# Crystals that contain hydrogen: band gaps

Here are calculated values for 12 crystals that contain hydrogen, covering band gaps, obtained with G0W0@PBE using VASP. The geometries used here come from an earlier relaxation with PBEsol. The mean atomic mass given in the table is derived from the formula alone.

| crystal | band gap (eV) | mean atomic mass (u) |
|---|---|---|
| Na2HF (P4/mmm) | 6.823 | 16 |
| Na4H3F (Pm-3m) | 6.555 | 14 |
| Mg4H7F (Amm2) | 6.254 | 10 |
| NaGaH4 (P4_2/nmc) | 5.965 | 16 |
| KH (rock salt) | 5.950 | 20 |
| LiHS (Ama2) | 5.772 | 13 |
| Mg2OsH6 (Fm-3m) | 4.667 | 27 |
| Sr2RuH6 (Fm-3m) | 3.560 | 31 |
| Cd2H2BrClO2 (P3m1) | 3.496 | 47 |
| Ca2FeH6 (Fm-3m) | 2.686 | 16 |
| YHSe (P-6m2) | 2.385 | 56 |
| MgFePbH6 (F-43m) | 1.263 | 33 |

The band gap and the mean atomic mass broadly run against each other here: where the first is larger, the second is usually lower. The trend breaks for Na2HF relative to LiHS, where a larger band gap (6.823 eV rather than 5.772 eV) comes with a mean atomic mass that is higher, namely 16 u rather than 13 u. The band gap spans from 1.263 eV for MgFePbH6 up to 6.823 eV for Na2HF.